Here we look at 14 crystals of space group P-6m2. The table shows their longitudinal speed of sound and elastic constant C11. We calculated these values with PET-MAD-S 1.6, using UPET 0.3.1.

```
crystal     longitudinal speed of sound (km/s)  C11 (GPa)
Hf2NbVN4                                 6.818        520
Ta2MoN3                                  6.123        518
Ta2WN3                                   5.775        513
TaMoC2                                   6.412        491
ZrHfNb2N4                                7.089        484
Ta4NbC5                                  5.325        405
Ti4AlSbC2                                7.090        261
LaPtSb                                   3.481        150
Ba2AuPtAs2                               3.408        115
Lu4AsPSe3                                3.557        112
GaAg2Sn                                  2.985         79
KSnPBr2                                  3.603         46
Na6BiSb                                  3.253         43
Cs3IBr2                                  2.101         13
```

Now compare the elastic constant C11 with the longitudinal speed of sound. Crystals with a higher elastic constant C11 mostly have a higher longitudinal speed of sound as well. This is a tendency, not a strict rule. The trend has exceptions, and Ta2MoN3 and Ti4AlSbC2 are one example. Ta2MoN3 has a higher elastic constant C11 than Ti4AlSbC2 (518 GPa versus 261 GPa). Still, the longitudinal speed of sound of Ta2MoN3 is lower (6.123 km/s versus 7.090 km/s). The longitudinal speed of sound is highest for Ti4AlSbC2. Its value is 7.090 km/s. The longitudinal speed of sound is lowest for Cs3IBr2. Its value is 2.101 km/s.